# Crystals of space group P3m1 that contain ruthenium: density and lattice parameter a

Here are 7 crystals of space group P3m1 that contain ruthenium, each with its density and lattice parameter a. The numbers come from calculations with LDA, run in Quantum ESPRESSO. With LDA, crystals usually come out slightly too small. Their densities are then slightly too high. Whether all of these crystals can be made is a question these calculations leave open. Some exist only on paper.

| crystal | density (g/cm³) | a (Å) |
|---|---|---|
| CoIrRu | 15.6 | 2.626 |
| AgIrRuMo | 14.3 | 2.722 |
| CuAgIrRu | 14.2 | 2.685 |
| TiAgIrRu | 12.8 | 2.719 |
| NiPtRuSi6 | 6.7 | 3.893 |
| NiPdRuSi6 | 5.6 | 3.910 |
| CoNiRuSi6 | 5.4 | 3.795 |

The density and the lattice parameter a mostly pull in opposite directions. A higher density usually comes with a smaller lattice parameter a. AgIrRuMo and CuAgIrRu break the pattern. The density of AgIrRuMo, 14.3 g/cm³, is higher than the 14.2 g/cm³ of CuAgIrRu. Even so, its lattice parameter a is larger: 2.722 Å against 2.685 Å.